Shear modulus, formation energy and density in crystals that contain gallium from calculations

Here, 10 crystals that contain gallium are listed with their shear modulus, formation energy and density. Each value was computed with PET-OMAD-S+D3(BJ) in UPET 0.3.1.

| crystal | shear modulus (GPa) | formation energy (eV/atom) | density (g/cm³) |
|---|---|---|---|
| Ga2SbAs (P-4m2) | 34.0 | −0.1451 | 5.659 |
| Al2GaInSb4 (P1) | 25.5 | −0.0209 | 5.152 |
| AlGaInAs3 (Cm) | 30.7 | −0.2428 | 5.088 |
| AlGaIn4P6 (P3m1) | 32.5 | −0.2199 | 4.462 |
| ScGa2In3P6 (Cm) | 24.0 | −0.3067 | 4.311 |
| Sc2AlGaN4 (P3m1) | 58.9 | −1.4175 | 4.114 |
| AlGa2BP4 (P-42m) | 51.2 | −0.3002 | 3.613 |
| Al3GaAs2P2 (Pm) | 39.1 | −0.3990 | 3.588 |
| GaB5N6 (P-62m) | 67.0 | −1.0416 | 3.073 |
| Al5GaP4N2 (Cm) | 51.9 | −0.5876 | 3.051 |

The highest shear modulus in the table belongs to GaB5N6 (67.0 GPa). The lowest shear modulus belongs to ScGa2In3P6 (24.0 GPa). Most crystals with a higher formation energy show a lower shear modulus. This does not have to hold for every pair. The trend does not hold for Ga2SbAs and ScGa2In3P6. Ga2SbAs has a formation energy of −0.1451 eV/atom, while ScGa2In3P6 has −0.3067 eV/atom. However, Ga2SbAs has a shear modulus of 34.0 GPa, which is higher than the 24.0 GPa of ScGa2In3P6.

The calculations say nothing about whether a crystal can be made. Some of the crystals in this list are only on paper.